## Computed densities of crystals that contain nitrogen

The values of densities shown here for 15 crystals that contain nitrogen come from PBE calculations carried out in the unnamed plane-wave code. The mean atomic mass was worked out from the formula of each crystal, not from the calculations.

| crystal | structure | mean atomic mass (u) | density (g/cm³) |
|---|---|---|---|
| Hf4N | Cmce | 145.6 | 12.95 |
| TaN | rock salt | 97.5 | 15.03 |
| HfN | NiAs type | 96.2 | 13.57 |
| La3N2 | P4/mmm | 88.9 | 5.31 |
| LaLu2N3 | P-3m1 | 88.5 | 9.73 |
| ZrNb2N3 | Cmmm | 53.2 | 6.91 |
| Ga3AsN2 | P-3m1 | 52.0 | 6.66 |
| Ca2Ge2N | P-3m1 | 47.9 | 3.85 |
| Zn2SiN2 | P6/mmm | 37.4 | 3.90 |
| Al2InN3 | P3m1 | 35.1 | 4.72 |
| GaN2 | P6/mmm | 32.6 | 5.26 |
| ScAl3N4 | I4/mmm | 22.7 | 4.04 |
| BN | Cmm2 | 12.4 | 3.46 |
| B3N | P3m1 | 11.6 | 2.05 |
| BH8N | Pma2 | 3.3 | 0.75 |

The density and the mean atomic mass go roughly together in this table, in that a higher density usually comes with a higher mean atomic mass. This does not hold for GaN2 and Ca2Ge2N. The density of GaN2 is higher (5.26 g/cm³ against 3.85 g/cm³), but its mean atomic mass of 32.6 u is lower than the 47.9 u of Ca2Ge2N.

Ca2Ge2N is less dense than GaN2 despite its heavier atoms. This is because each atom occupies more space: 20.7 Å³ against 10.3 Å³. The same happens with ZrNb2N3 and La3N2: ZrNb2N3 has the higher density (6.91 g/cm³ vs 5.31 g/cm³), while its mean atomic mass (53.2 u) is lower than that of La3N2 (88.9 u). Why is La3N2 less dense than ZrNb2N3 when its atoms are heavier? Its volume per atom is 27.8 Å³, against 12.8 Å³ for ZrNb2N3, and that is what decides it. Taking only the 3 crystals that contain boron, the mean density is 2.09 g/cm³. For the others it is 7.66 g/cm³.